**Calculated volume per atom and density of crystals of space group Pmm2**

The table below lists the volume per atom and density of 11 crystals of space group Pmm2, which we calculate with PET-MAD-S 1.6 in UPET 0.3.1. We take the mean atomic mass directly from the formula rather than from the calculations.

| crystal | volume per atom (Å³) | density (g/cm³) | mean atomic mass (u) |
|---|---|---|---|
| VWN2 | 9.4 | 11.60 | 66 |
| CuAg5Sb2 | 18.7 | 9.39 | 106 |
| Al4NiCuRhRu | 12.8 | 7.03 | 54 |
| Ti2TaMoSi4 | 14.8 | 6.80 | 61 |
| Cd2Hg2SeS3 | 26.6 | 6.25 | 100 |
| Cu3AsP | 16.0 | 6.15 | 59 |
| VGeSnC | 18.4 | 5.73 | 64 |
| AlInSbN | 20.7 | 5.57 | 69 |
| AlCd2AgSe4 | 26.9 | 5.21 | 84 |
| SiGe2Sn | 25.1 | 4.84 | 73 |
| Si4Sn3C | 21.9 | 4.56 | 60 |

Where the volume per atom is larger, the density is mostly lower. The tendency does not hold for Cd2Hg2SeS3 and AlInSbN. With 26.6 Å³ against 20.7 Å³, Cd2Hg2SeS3 has the larger volume per atom, yet its density is higher: 6.25 g/cm³ against 5.57 g/cm³. Although the atoms of Cd2Hg2SeS3 take up more room than those of AlInSbN, Cd2Hg2SeS3 has the higher density. The mean atomic mass explains this: 100 u for Cd2Hg2SeS3 against 69 u for AlInSbN.